Effective electron mass and mean nearest-neighbour distance of crystals that contain calcium

The following table contains calculated values: the effective electron mass and mean nearest-neighbour distance of 15 crystals that contain calcium, obtained with PBEsol in VASP.

<table>
<tr><th>crystal</th><th>structure</th><th>electron mass (mₑ)</th><th>mean nearest-neighbour distance (Å)</th></tr>
<tr><td>Sr2CaSe3</td><td>P-3m1</td><td>0.370</td><td>3.0313</td></tr>
<tr><td>CaGaInTe4</td><td>I-4</td><td>0.215</td><td>2.7344</td></tr>
<tr><td>CaMgAsBr</td><td>Pmm2</td><td>0.194</td><td>2.6720</td></tr>
<tr><td>CaCu2GeTe4</td><td>I-42m</td><td>0.454</td><td>2.6443</td></tr>
<tr><td>Ca2ZrSnS6</td><td>P2_1/c</td><td>0.492</td><td>2.5860</td></tr>
<tr><td>SrCaO2</td><td>P-3m1</td><td>0.563</td><td>2.4717</td></tr>
<tr><td>SrCa3O4</td><td>R-3m</td><td>0.539</td><td>2.4217</td></tr>
<tr><td>Ca4CdO5</td><td>Immm</td><td>0.437</td><td>2.3672</td></tr>
<tr><td>BaCaZrHfO6</td><td>Pmmm</td><td>0.480</td><td>2.2267</td></tr>
<tr><td>SrCaHf2O6</td><td>Fm-3m</td><td>0.479</td><td>2.2086</td></tr>
<tr><td>Ca2ScTaO6</td><td>Fm-3m</td><td>0.529</td><td>2.1430</td></tr>
<tr><td>CaSn3Pb2O9</td><td>P4mm</td><td>0.252</td><td>2.1262</td></tr>
<tr><td>Ca2ZrSnO6</td><td>Amm2</td><td>0.405</td><td>2.0926</td></tr>
<tr><td>CaZn2CdO4</td><td>Pm</td><td>0.174</td><td>2.0347</td></tr>
<tr><td>BaCaCu4O4</td><td>I-4m2</td><td>0.368</td><td>1.9495</td></tr>
</table>

The mean nearest-neighbour distance is largest for Sr2CaSe3, at 3.0313 Å, and smallest for BaCaCu4O4, at 1.9495 Å. In this table, the effective electron mass and the mean nearest-neighbour distance show no clear relation.